Set: 6 films with (100) faces that contain palladium. Quantities: maximum atomic spin moment, work function and density of states near the Fermi level. Source: LDA calculations in SIESTA 5.4.2. The crystal structures were relaxed beforehand with PBEsol.

```
crystal,crystal structure,film,max. spin moment of an atom (μB),work function (eV),DOS within 0.2 eV of the Fermi level (states/eV per atom)
NiPd(100),C2/m,4.3 Å,0.9,5.372,1.799
Ni3Pd(100),Pmmn,6.2 Å,0.8,5.401,2.015
Co4Pd2Ir(100),–,"10 Å, Ir at the surface",1.8,5.080,1.197
CoPd(100),Pmmn,9.2 Å,2.0,4.536,1.104
Ni5Pd2(100),C2/m,4.0 Å,0.8,4.971,2.163
Co3Pd(100),Imm2,5.1 Å,1.9,4.490,1.316
```

The density of states near the Fermi level spans from 1.104 states/eV per atom for CoPd(100) to 2.163 states/eV per atom for Ni5Pd2(100). In most cases, where the density of states near the Fermi level is higher, the maximum atomic spin moment is smaller.

The trend fails for Co3Pd(100) against Co4Pd2Ir(100). Density of states near the Fermi level: 1.316 states/eV per atom and 1.197 states/eV per atom. Maximum atomic spin moment: 1.9 μB and 1.8 μB. The maximum atomic spin moment of Co3Pd(100) is larger despite the higher density of states near the Fermi level. Split the table by whether the crystals contain nickel. The 3 that do have a mean density of states near the Fermi level of 1.992 states/eV per atom. The others have 1.206 states/eV per atom.